### Calculated maximum atomic spin moments for crystals of space group P4mm

For 9 crystals of space group P4mm, PBE calculations in FLEUR MaX-R8.1 yield the maximum atomic spin moments shown in the table. The formula alone sets the mean atomic mass, so this column is not a calculated result.

| crystal | max. spin moment of an atom (μB) | mean atomic mass (u) |
|---|---|---|
| CoNiCu2 | 1.71 | 61.18 |
| SrCaFe2Bi4 | 2.81 | 134.41 |
| Co3Ni3Ru2 | 1.56 | 69.38 |
| ZnFeNiSn | 2.49 | 74.66 |
| CoCu2Pt | 1.80 | 95.28 |
| Al3CoPtRh | 0.75 | 72.98 |
| MnFePdPt | 3.83 | 103.07 |
| SrCaMn2Bi4 | 3.87 | 134.19 |
| Co2NiAg | 1.77 | 71.11 |

Crystals with a larger maximum atomic spin moment mostly have a higher mean atomic mass as well. Compare CoNiCu2 and Al3CoPtRh. The maximum atomic spin moment of CoNiCu2 is larger, 1.71 μB against 0.75 μB, yet its mean atomic mass of 61.18 u is lower than the 72.98 u of Al3CoPtRh.